Here are 8 sulfur vacancies. For each one we give the defect formation energy and outward shift of the neighbours, calculated with r2SCAN+D3(BJ)-ATM in the unnamed code.

```
crystal     crystal structure                                               defect  defect formation energy (eV)  mean outward shift of neighbours (Å)
NbSnS4                   P2/m  S vacancy (next to 2 Nb and 1 Sn), cell of 23 atoms                         1.524                                  0.39
TaMoSe2S2               P-6m2                          S vacancy, cell of 23 atoms                         2.992                                  0.18
Zr2Sn2SeS7                 Cm            S vacancy (site 3 of 5), cell of 23 atoms                         1.772                                  0.09
Sc4SeS5                     –     S vacancy (site 3 of 5), sheet, cell of 29 atoms                         3.036                                  0.08
Mo2SeS3                    Pm            S vacancy (site 1 of 3), cell of 35 atoms                         3.349                                 −0.01
ReMo3S8                  Pmm2            S vacancy (site 1 of 4), cell of 23 atoms                         3.267                                 −0.02
ZnS                    P6_3mc            S vacancy (site 1 of 2), cell of 31 atoms                         2.201                                 −0.22
Ga8Se5S3                 P3m1            S vacancy (site 1 of 3), cell of 47 atoms                         3.696                                 −0.23
```

Crystals with a higher defect formation energy tend to have a smaller outward shift of the neighbours. Compare the S vacancy in Sc4SeS5 with the S vacancy in ZnS. The defect formation energy is 3.036 eV for the S vacancy in Sc4SeS5 and 2.201 eV for the S vacancy in ZnS. By the tendency, you would expect the opposite of what we find: the outward shift of the neighbours of the S vacancy in Sc4SeS5 is larger, 0.08 Å against −0.22 Å.